**Net spin moments per atom of crystals of four elements**

This table holds the calculated net spin moments per atom of 6 crystals of four elements. The calculations were done in GPAW 26.7.0 at the LDA+U level. The structures used here come from an earlier relaxation with r2SCAN+rVV10. Unlike the other columns, the mean atomic mass is simply worked out from the formula.

```
crystal,structure,mean atomic mass (u),net moment per atom (μB)
Cr2TeI2O,Pmm2,83.57,1.1
VMoP2I2,P-6m2,77.11,0.5
Cr2SI2O,Pmm2,67.64,1.0
Cr2SBr2O,Pmm2,51.98,1.0
CoMoTeO6,P2_12_12,42.05,0.3
VMoP2F2,P-6m2,41.14,0.0
```

Cr2TeI2O has the largest net spin moment per atom of all entries (1.1 μB), while VMoP2F2 has the smallest (0.0 μB). In most cases, the crystal with the higher mean atomic mass also has the larger net spin moment per atom. This does not hold for VMoP2I2 and Cr2SBr2O. The mean atomic mass of VMoP2I2 is higher (77.11 u against 51.98 u), but its net spin moment per atom of 0.5 μB is smaller than the 1.0 μB of Cr2SBr2O. If you take only the 3 crystals that contain chromium, the mean net spin moment per atom is 1.0 μB, compared with 0.3 μB for the rest.